Below are calculated values of the net spin moment per atom, Fermi velocity and density of states near the Fermi level for 8 crystals of space group P4/mmm. The method throughout was revPBE, run in GPAW 26.7.0. Before these calculations, all structures were relaxed with PBEsol. The mean atomic mass is not a calculated result. It follows directly from the formula.

| crystal | net moment per atom (μB) | mean atomic mass (u) | mean Fermi velocity (×10⁵ m/s) | DOS within 0.2 eV of the Fermi level (states/eV per atom) |
|---|---|---|---|---|
| NiPt | 0.5 | 127 | 3.4 | 1.411 |
| Fe2CoNi | 2.0 | 57 | 2.5 | 1.146 |
| CoPt | 1.1 | 127 | 4.0 | 1.052 |
| FeCo3 | 1.8 | 58 | 3.2 | 1.029 |
| FePd3 | 1.0 | 94 | 4.7 | 0.746 |
| FePd | 1.6 | 81 | 4.8 | 0.617 |
| MnPt | 2.1 | 125 | 5.3 | 0.523 |
| MnPd | 2.2 | 81 | 5.7 | 0.412 |

Taken across the table, the crystals with the higher Fermi velocity mostly show the lower density of states near the Fermi level. NiPt goes against this: its Fermi velocity is higher than that of Fe2CoNi (3.4 ×10⁵ m/s against 2.5 ×10⁵ m/s), yet its density of states near the Fermi level is higher (1.411 states/eV per atom against 1.146 states/eV per atom).